Calculations with SevenNet-l3i5 in SevenNet were carried out for 7 crystals of space group Pmn2_1, and the resulting formation energy, mean nearest-neighbour distance and density are collected in the table.

```json
[
  {"crystal": "CdSiO3", "formation energy (eV/atom)": -1.86, "mean nearest-neighbour distance (Å)": 1.719, "density (g/cm³)": 3.75},
  {"crystal": "TiSiO4", "formation energy (eV/atom)": -2.78, "mean nearest-neighbour distance (Å)": 1.834, "density (g/cm³)": 4.14},
  {"crystal": "TaSbO4", "formation energy (eV/atom)": -2.03, "mean nearest-neighbour distance (Å)": 1.997, "density (g/cm³)": 7.01},
  {"crystal": "InAuAsCl", "formation energy (eV/atom)": -0.23, "mean nearest-neighbour distance (Å)": 2.536, "density (g/cm³)": 7.38},
  {"crystal": "FeBiCl", "formation energy (eV/atom)": -0.08, "mean nearest-neighbour distance (Å)": 2.426, "density (g/cm³)": 7.64},
  {"crystal": "FeBiBr", "formation energy (eV/atom)": -0.04, "mean nearest-neighbour distance (Å)": 2.532, "density (g/cm³)": 8.67},
  {"crystal": "FeBiI", "formation energy (eV/atom)": 0.14, "mean nearest-neighbour distance (Å)": 2.628, "density (g/cm³)": 9.10}
]
```

- The highest formation energy in the table is found for FeBiI (0.14 eV/atom), and the lowest formation energy for TiSiO4 (−2.78 eV/atom).
- Formation energy and density follow each other loosely: the crystals with a higher formation energy are mostly those with a higher density.
- An exception is found for CdSiO3 and TiSiO4: CdSiO3 has the higher formation energy of the two (−1.86 eV/atom against −2.78 eV/atom), yet its density is lower (3.75 g/cm³ against 4.14 g/cm³).
- Averaged over the 3 crystals that contain oxygen, the formation energy comes to −2.22 eV/atom, while the other crystals give a mean of −0.05 eV/atom.